## Films that contain antimony: electron affinity, ionisation energy and minimum direct gap

The electron affinity, ionisation energy and minimum direct gap shown here for 11 films that contain antimony were not measured but calculated, with PW91 as implemented in SIESTA 5.4.2. The calculations used structures that had previously been relaxed with PBEsol.

```
crystal,crystal structure,film,electron affinity (eV),ionisation energy (eV),minimum direct gap (eV)
ZnSnSbAs(11-20),R3m,10.6 Å,4.4,4.79,0.422
Al3Ga2Sb5(100),C2,14.6 Å,4.0,4.43,0.463
Rb3Sb(0001),P6_3/mmc,16.7 Å,0.8,1.19,0.577
GaIn4Sb5(100),Imm2,9.1 Å,3.7,4.47,0.793
Ga3SbAs2(100),C2,12.4 Å,3.9,4.66,0.811
GaIn2SbAs2(11-20),P3m1,8.6 Å,3.8,4.71,0.900
In3SbAs2(100),I-4m2,4.4 Å,3.6,4.79,1.197
Li2NbSbO6(010),Amm2,10.0 Å,6.2,7.48,1.246
In2SbP(11-20),P3m1,4.4 Å,3.5,5.15,1.645
Si4SbN3O2(110),–,"9 Å, Sb at the surface",4.1,4.82,1.750
K3SbS4(001),I-43m,7.7 Å,3.3,5.57,2.304
```

The ionisation energy ranged from 1.19 eV for Rb3Sb(0001) to 7.48 eV for Li2NbSbO6(010). In most cases, a higher ionisation energy was accompanied by a larger minimum direct gap.

A comparison of ZnSnSbAs(11-20) and GaIn4Sb5(100) gave a contrary result: ZnSnSbAs(11-20) had a higher ionisation energy (4.79 eV, against 4.47 eV for GaIn4Sb5(100)), but its minimum direct gap was smaller (0.422 eV, against 0.793 eV). The crystals ZnSnSbAs(11-20) and Si4SbN3O2(110) had nearly the same ionisation energy (4.79 eV and 4.82 eV) but clearly different values of minimum direct gap (0.422 eV and 1.750 eV).